Below are maximum shift of a host atom and defect formation energy of 9 point defects in crystals that contain cobalt, calculated with PET-OMat-S using UPET.

| crystal | crystal structure | defect | max. shift of a host atom (Å) | defect formation energy (eV) |
|---|---|---|---|---|
| CoNiSi4 | P4/mmm | Co-on-Ni antisite, cell of 24 atoms | 0.024 | -0.2 |
| Na2MnCoAs2 | P-4m2 | Na vacancy, cell of 23 atoms | 0.110 | 0.7 |
| Hf2CoCu | P4/mmm | Cu vacancy, cell of 31 atoms | 0.057 | 0.9 |
| CoSi2 | fluorite | Co vacancy, cell of 23 atoms | 0.022 | 1.0 |
| TaCo4Mo | F-43m | Co vacancy, cell of 23 atoms | 0.091 | 1.6 |
| VAlCo2 | Heusler | V vacancy, cell of 31 atoms | 0.035 | 2.3 |
| CoSb3 | Im-3 | Co-on-Sb antisite, cell of 32 atoms | 0.283 | 2.5 |
| Co3Sn2S2 | R-3m | Sn-on-Co antisite, cell of 28 atoms | 0.345 | 3.3 |
| CoCl2 | – | Co-on-Cl antisite, sheet, cell of 36 atoms | 0.115 | 5.9 |

The Sn-on-Co antisite in Co3Sn2S2 tops the table in maximum shift of a host atom with 0.345 Å, while the Co vacancy in CoSi2 sits at the bottom with 0.022 Å. The maximum shift of a host atom and the defect formation energy tend to move together: larger maximum shift of a host atom, higher defect formation energy. The Na vacancy in Na2MnCoAs2 breaks the pattern relative to the V vacancy in VAlCo2, with a larger maximum shift of a host atom (0.110 Å vs 0.035 Å) but a lower defect formation energy (0.7 eV vs 2.3 eV).